Crystals of the ReO3 type: longitudinal speed of sound, lattice parameter a, elastic constant C11 and Poisson's ratio

Below are longitudinal speed of sound, lattice parameter a, elastic constant C11 and Poisson's ratio for 10 crystals of the ReO3 type, as obtained from calculations with PET-MAD-S 1.6 in UPET 0.3.1.

```
crystal  longitudinal speed of sound (km/s)  a (Å)  C11 (GPa)  Poisson's ratio
OsO3                                  7.354   3.73        561            0.271
InF3                                  6.067   4.13        245            0.335
ScF3                                  7.660   4.03        247            0.306
MoO3                                  9.019   3.79        533            0.279
AlF3                                  8.800   3.60        314            0.252
WSe3                                  4.289   4.89        176            0.370
TcO3                                  9.231   3.73        569            0.264
ReO3                                  7.621   3.75        619            0.281
WO3                                   7.329   3.80        572            0.273
WS3                                   5.971   4.66        242            0.376
```

Longitudinal speed of sound and lattice parameter a tend to move in opposite directions here. Crystals with a higher longitudinal speed of sound mostly show a smaller lattice parameter a. The tendency does not hold for MoO3 compared with OsO3. With longitudinal speed of sound values of 9.019 km/s and 7.354 km/s, their lattice parameters a are 3.79 Å and 3.73 Å, so the lattice parameter a of MoO3 is larger.